Computed gap between filled and empty levels and maximum atomic spin moment for point defects in crystals that contain oxygen

For 16 point defects in crystals that contain oxygen, we calculated the gap between filled and empty levels and maximum atomic spin moment with LDA, using VASP. The results are collected in the table below. The crystal structures had been relaxed with HSE06 before these calculations.

```
crystal    crystal structure                                       defect  gap between filled and empty levels (eV)  max. spin moment of an atom (μB)
BeO                 P4_2/mnm                   Au-doped, cell of 64 atoms                                      0.12                              0.46
Nb2O5                   C2/c                    H-doped, cell of 28 atoms                                      0.00                              0.44
SnO2                P4_2/mnm                   As-doped, cell of 24 atoms                                      0.00                              0.33
Sr4SnO6                 R-3c                   Bi-doped, cell of 44 atoms                                      0.06                              0.15
BaTiO3                  Amm2                   As-doped, cell of 40 atoms                                      0.00                              0.32
Si2N2O                Cmc2_1  middle pair of Nb dopants, cell of 40 atoms                                      0.20                              0.75
Na3InP2O8               C2/m                   Sn-doped, cell of 56 atoms                                      0.28                              0.50
SiO2                    C2/c                                     8.33% Br                                      0.57                              0.26
ScTaO4                  P2/c                                       25% Ir                                      0.00                              1.04
ZrSiO4              I4_1/amd                    B-doped, cell of 48 atoms                                      0.12                              0.17
In2O3                   R-3c                   Au-doped, cell of 30 atoms                                      0.00                              0.81
Ca2Ta2O7               Fd-3m                    P-doped, cell of 44 atoms                                      0.00                              0.28
Ta2O5                   C2/c                   Ir-doped, cell of 28 atoms                                      0.06                              0.94
La2MgHfO6             P2_1/c                                      8.33% N                                      0.07                              0.48
Al2O3                   Pbcn                   Ge-doped, cell of 40 atoms                                      0.04                              0.34
CaSnO3                   R-3                    P-doped, cell of 40 atoms                                      0.42                              0.33
```

No systematic connection between the maximum atomic spin moment and the gap between filled and empty levels is apparent in these results.